**Crystals of space group P6/mmm: maximum atomic spin moments**

We calculated the maximum atomic spin moments of 11 crystals of space group P6/mmm with PBEsol, using FLEUR. The results are collected in the table. Structure relaxation had been done in advance, with PBE. The mean atomic mass in the table was taken from the formula, not calculated.

```
crystal	max. spin moment of an atom (μB)	mean atomic mass (u)
ErZn5	2.416	82.4
ScMn6Sn6	2.349	83.6
ScFe6Sn6	2.236	84.0
FeCoSn2	1.976	88.0
FeSn	1.965	87.3
ZrFe6Ge6	1.892	66.3
HfFe6Ge6	1.843	73.0
TiFe6Ge6	1.767	63.0
CaNi5	0.512	55.6
HfAl2Co3	0.206	68.2
HfCo3P2	0.198	69.5
```

There was a general trend in the table for the mean atomic mass to be higher when the maximum atomic spin moment was larger. Comparing ErZn5 with FeCoSn2 gave an exception. ErZn5 had a larger maximum atomic spin moment, 2.416 μB against 1.976 μB, and still a mean atomic mass that was lower, 82.4 u against 88.0 u.